Minimum optical phonon frequency and Young's modulus of crystals that contain hafnium: calculated values

The following table gives calculated values of the minimum optical phonon frequency and Young's modulus for 15 crystals that contain hafnium. All calculations were carried out with r2SCAN in the unnamed plane-wave code.

| crystal | min. optical phonon at Γ (cm⁻¹) | Young's modulus (GPa) |
|---|---|---|
| HfTaNb2C4 (P4/mmm) | 149.3 | 522 |
| HfZn2 (cubic Laves) | 102.6 | 172 |
| HfTi2NbN4 (P-6m2) | 92.7 | 406 |
| Zr3HfAl2C2 (P3m1) | 64.7 | 246 |
| MgHfAl2O6 (R3) | 200.4 | 277 |
| Y2HfGeO7 (Cm) | 99.6 | 111 |
| HfTiCN (P3m1) | 193.0 | 371 |
| Hf2NbC2N (P3m1) | 102.3 | 462 |
| HfSiN2O (P2_1) | 113.0 | 115 |
| Sc3HfN4 (Pm-3m) | 198.4 | 439 |
| HfNb2VN4 (P-6m2) | 105.8 | 466 |
| Hf2TaC3 (P-3m1) | 99.4 | 517 |
| HfTiAsC (P4/mmm) | -175.2 | 265 |
| HfTa2C3 (P-3m1) | 101.2 | 548 |
| HfTiC2 (I4_1/amd) | 172.0 | 447 |

The Young's modulus and the minimum optical phonon frequency did not show any clear connection here.

In the table of phonon frequencies, a negative entry stood for an imaginary frequency, and such a frequency showed that the structure was not stable in this form.